I used VASP 6.6.1 with PBEsol to calculate the formation energy and mean nearest-neighbour distance of the 16 crystals of space group Cm in this table.

| crystal | formation energy (eV/atom) | mean nearest-neighbour distance (Å) |
|---|---|---|
| GaGe11 | 0.153 | 2.662 |
| Si3Sn3Pb4 | 0.257 | 2.622 |
| In6Sb2AsP3 | -0.117 | 2.602 |
| GaIn5SbAs5 | -0.161 | 2.593 |
| FeAuTe2 | 0.164 | 2.536 |
| Ti3NbSi8 | -0.632 | 2.488 |
| GaAgHg2SeS3 | -0.332 | 2.396 |
| Co3SiSn3 | -0.184 | 2.395 |
| TiCu4GeSe3S3 | -0.478 | 2.277 |
| Zr2HfMoC4 | -0.258 | 2.250 |
| Zr5Hf2CN6 | -1.852 | 2.249 |
| TiWCN | -0.791 | 2.103 |
| Mg2Cd3O5 | -1.675 | 2.037 |
| AlGa2InPN3 | -0.397 | 2.020 |
| FeNiB2 | -0.414 | 1.943 |
| TaVCdO6 | -2.327 | 1.851 |

The mean nearest-neighbour distance ranges from 1.851 Å for TaVCdO6 to 2.662 Å for GaGe11. Sorting by mean nearest-neighbour distance roughly sorts by formation energy too, since larger mean nearest-neighbour distances tend to come with higher formation energies. One pair that does not fit is Ti3NbSi8 (mean nearest-neighbour distance 2.488 Å, formation energy -0.632 eV/atom) and Zr2HfMoC4 (mean nearest-neighbour distance 2.250 Å, formation energy -0.258 eV/atom). The mean nearest-neighbour distance of Ti3NbSi8 is larger, and still its formation energy is lower. Zr5Hf2CN6 and FeNiB2 also go against the trend: Zr5Hf2CN6 has the larger mean nearest-neighbour distance (2.249 Å against 1.943 Å), yet its formation energy is lower, -1.852 eV/atom against -0.414 eV/atom for FeNiB2. The mean nearest-neighbour distance is almost equal for TiCu4GeSe3S3 and Zr5Hf2CN6, 2.277 Å against 2.249 Å, yet the formation energy differs clearly, -0.478 eV/atom against -1.852 eV/atom.